# Maximum zone-centre phonon frequency without LO shift and mean nearest-neighbour distance of crystals that contain carbon

The table below lists the maximum zone-centre phonon frequency without LO shift and mean nearest-neighbour distance of 10 crystals that contain carbon, calculated with PBEsol in VASP.

| crystal | structure | max. phonon at Γ, no LO shift (cm⁻¹) | mean nearest-neighbour distance (Å) |
|---|---|---|---|
| BPC2 | P222_1 | 1017.29 | 1.7001 |
| SiC | Fmmm | 1129.25 | 1.7345 |
| SiC | Amm2 | 887.41 | 1.7917 |
| ZrSi5C6 | P3m1 | 913.90 | 1.9128 |
| SiPbC2 | P6_3mc | 876.97 | 1.9689 |
| MoC | zinc blende | 586.88 | 2.0122 |
| Si9C | I-4 | 694.84 | 2.1300 |
| ZrTi2C3 | I4/mmm | 669.57 | 2.1366 |
| GeSn2C | Pmm2 | 610.98 | 2.2334 |
| ScGaCdC2 | P-4m2 | 465.10 | 2.3168 |

Crystals with a larger mean nearest-neighbour distance mostly have a lower maximum zone-centre phonon frequency without LO shift. Compare ZrTi2C3 and MoC: the mean nearest-neighbour distance is larger for ZrTi2C3 (2.1366 Å, against 2.0122 Å), but the maximum zone-centre phonon frequency without LO shift is higher (669.57 cm⁻¹, against 586.88 cm⁻¹). On average, the maximum zone-centre phonon frequency without LO shift is 900.47 cm⁻¹ for the 5 crystals that contain silicon and 669.96 cm⁻¹ for the remaining ones.